Results table: formation energy, density, Poisson's ratio and estimated Vickers hardness of crystals that contain gallium

Below are 10 crystals that contain gallium with their formation energy, density, Poisson's ratio and estimated Vickers hardness, as calculated using UPET with PET-MAD-S 1.6.

| crystal | structure | formation energy (eV/atom) | density (g/cm³) | Poisson's ratio | estimated Vickers hardness (GPa) |
|---|---|---|---|---|---|
| Al3Ga2BN6 | P31m | -1.1761 | 4.438 | 0.226 | 20.90 |
| AlGa4P5 | Imm2 | -0.5639 | 3.771 | 0.243 | 7.38 |
| GaIn4Sb5 | Cm | -0.2312 | 5.607 | 0.281 | 3.39 |
| Al3GaSb3As | Cm | -0.3108 | 4.431 | 0.265 | 4.54 |
| Al2Ga2SbAs3 | Pmm2 | -0.4364 | 4.601 | 0.254 | 5.55 |
| Al5GaSbAs3P2 | Cm | -0.5181 | 3.674 | 0.256 | 5.95 |
| Ga7AsP6 | R3m | -0.5055 | 4.319 | 0.238 | 7.27 |
| Al3Ga2InP6 | Cm | -0.5936 | 3.398 | 0.257 | 6.70 |
| Al2Ga3InN6 | Cm | -0.8649 | 5.466 | 0.267 | 15.60 |
| Al2Ga3InAsN5 | P3 | -0.6918 | 5.509 | 0.269 | 13.03 |

By and large, formation energy decreases as estimated Vickers hardness increases across these crystals. Against the tendency, AlGa4P5 shows a higher estimated Vickers hardness than Al3Ga2InP6 (7.38 GPa vs. 6.70 GPa), while its formation energy is higher (-0.5639 eV/atom vs. -0.5936 eV/atom). The highest estimated Vickers hardness in the table belongs to Al3Ga2BN6 (20.90 GPa), the lowest to GaIn4Sb5 (3.39 GPa).